A table of crystals that contain selenium with their formation energy, density and volume per atom

Below are 10 crystals that contain selenium. Their formation energy, density and volume per atom come from PBE+D3(BJ) calculations carried out in VASP 6.6.1. The mean atomic mass needs no calculation beyond the formula itself.

\begin{tabular}{lrrrr}
\hline
crystal & formation energy (eV/atom) & density (g/cm³) & mean atomic mass (u) & volume per atom (Å³) \\
\hline
Pt2Se3S (P-3m1) & -0.3898 & 9.552 & 109.86 & 19.10 \\
Re2W2SeS7 (Pm) & -0.6273 & 8.237 & 86.96 & 17.53 \\
ZrHfPt2Se8 (C2/m) & -0.7593 & 8.018 & 107.64 & 22.29 \\
GaAuTeSe (P-3m1) & -0.1094 & 7.994 & 118.32 & 24.58 \\
Bi2Sb2Te5Se (R3m) & -0.2104 & 7.249 & 137.85 & 31.58 \\
Sb2Te2Se (Cm) & -0.1181 & 6.560 & 115.54 & 29.25 \\
ScAuSeS (P3m1) & -0.9128 & 6.220 & 88.24 & 23.56 \\
ZrHfSe2S2 (Pm) & -1.5072 & 5.884 & 81.96 & 23.13 \\
In8Te4Se3S (P3m1) & -0.3611 & 5.534 & 106.12 & 31.84 \\
Ga8Te2Se5S (Pm) & -0.4910 & 5.016 & 77.49 & 25.65 \\
\hline
\end{tabular}

Crystals with a larger volume per atom mostly have a lower density. Bi2Sb2Te5Se and ZrHfSe2S2 go against this tendency: Bi2Sb2Te5Se has the larger volume per atom (31.58 Å³ against 23.13 Å³), yet its density, 7.249 g/cm³, is higher than that of ZrHfSe2S2, 5.884 g/cm³. The mean atomic mass of Bi2Sb2Te5Se is 137.85 u, compared with 81.96 u for ZrHfSe2S2. This explains why Bi2Sb2Te5Se is denser even though its atoms take up more room, because density equals mean atomic mass divided by volume per atom. Pt2Se3S has the highest density in the table, 9.552 g/cm³, and Ga8Te2Se5S the lowest, 5.016 g/cm³.